We calculated the band gaps for 12 crystals of space group R3m that contain tellurium, using SCAN in VASP 6.6.1, and collected the results in the table that follows. The geometries used here come from an earlier relaxation with r2SCAN. We didn't calculate the mean atomic mass. You can read it off the chemical formula.

```json
[
  {"crystal": "Al4CdAs4Te", "band gap (eV)": 0.996, "mean atomic mass (u)": 64.76},
  {"crystal": "Zn2TeS", "band gap (eV)": 0.667, "mean atomic mass (u)": 72.60},
  {"crystal": "Sn4Te3S5", "band gap (eV)": 0.000, "mean atomic mass (u)": 84.83},
  {"crystal": "MoTeS", "band gap (eV)": 0.749, "mean atomic mass (u)": 85.20},
  {"crystal": "SnTeS", "band gap (eV)": 0.000, "mean atomic mass (u)": 92.79},
  {"crystal": "CdSnTeS", "band gap (eV)": 0.000, "mean atomic mass (u)": 97.69},
  {"crystal": "MgCdTe2", "band gap (eV)": 1.643, "mean atomic mass (u)": 97.98},
  {"crystal": "Zn3Cd2Te4Se", "band gap (eV)": 0.838, "mean atomic mass (u)": 101.03},
  {"crystal": "Cd2TeSe", "band gap (eV)": 0.479, "mean atomic mass (u)": 107.85},
  {"crystal": "CuSbTe2", "band gap (eV)": 0.000, "mean atomic mass (u)": 110.13},
  {"crystal": "HfTeS", "band gap (eV)": 0.443, "mean atomic mass (u)": 112.72},
  {"crystal": "CdPb4Te4S", "band gap (eV)": 0.691, "mean atomic mass (u)": 148.37}
]
```

As far as this table goes, the band gap and the mean atomic mass have no clear connection.